Listed below are 10 crystals of three elements together with their elastic constant C13, density and transverse speed of sound, as calculated in MACE at the MACE-MPA-0 level.

| crystal | structure | C13 (GPa) | density (g/cm³) | transverse speed of sound (km/s) |
|---|---|---|---|---|
| MgCdTe2 | I-42d | 28 | 4.561 | 1.61 |
| SrCuN | P6_3/mmc | 38 | 5.906 | 2.60 |
| AlInO3 | R3c | 85 | 5.973 | 3.91 |
| GeSn6C5 | P31m | 70 | 6.459 | 2.58 |
| MnCdTe2 | R-3m | 38 | 6.558 | 1.69 |
| TaV4C5 | I4/mmm | 136 | 7.751 | 5.00 |
| Hf2Al3Pd | R-3m | 85 | 8.757 | 3.03 |
| Th2ZrO6 | P-3m1 | 166 | 8.785 | 3.16 |
| NiCuRu | I4mm | 159 | 10.071 | 2.85 |
| W2GeC | P6_3/mmc | 189 | 14.449 | 2.38 |

As a general trend, a crystal with a higher elastic constant C13 tends to have a higher density too. The trend does not hold for AlInO3 and MnCdTe2. Although the elastic constant C13 of AlInO3 is higher (85 GPa against 38 GPa), its density of 5.973 g/cm³ is lower than the 6.558 g/cm³ of MnCdTe2.